## Results for crystals of space group I-4m2: maximum zone-centre phonon frequency without LO shift, elastic constant C11 and formation energy

Listed below are 15 crystals of space group I-4m2 together with their maximum zone-centre phonon frequency without LO shift, elastic constant C11 and formation energy. Each value comes from a calculation with PET-MAD-S 1.6 in UPET.

| crystal | max. phonon at Γ, no LO shift (cm⁻¹) | C11 (GPa) | formation energy (eV/atom) |
|---|---|---|---|
| W2Ge3C5 | 761 | 310.2 | 0.52 |
| Ge4C | 574 | 182.8 | 0.41 |
| Si5Ge2C3 | 739 | 214.7 | 0.18 |
| InCuAg2 | 169 | 95.5 | 0.04 |
| Hf3W2C5 | 723 | 299.3 | -0.16 |
| Al2Ga2B3As7 | 599 | 173.4 | -0.16 |
| AlCuAu2 | 217 | 160.9 | -0.22 |
| VMoC | 795 | 493.4 | -0.28 |
| Al2InSb2As | 337 | 94.2 | -0.32 |
| In5SbAs2P2 | 308 | 94.6 | -0.33 |
| Ga5AsN4 | 646 | 246.7 | -0.45 |
| Cd2HgSeS2 | 264 | 78.6 | -0.60 |
| Zn3Be2Se4S | 546 | 127.0 | -0.91 |
| Mg2Zn3SeS4 | 396 | 110.5 | -1.23 |
| Ti4CN2 | 642 | 418.3 | -1.55 |

The elastic constant C11 ranges from 78.6 GPa for Cd2HgSeS2 to 493.4 GPa for VMoC. In most cases, a higher elastic constant C11 goes together with a higher maximum zone-centre phonon frequency without LO shift. One exception: AlCuAu2 has a higher elastic constant C11 than Al2InSb2As (160.9 GPa against 94.2 GPa), while the maximum zone-centre phonon frequency without LO shift of AlCuAu2 is lower (217 cm⁻¹ against 337 cm⁻¹). Taking the 6 crystals that contain carbon as one group, their mean elastic constant C11 is 319.8 GPa. The remaining crystals have a mean of 131.3 GPa. The calculations do not establish that every crystal here can be made, and a few exist only on paper.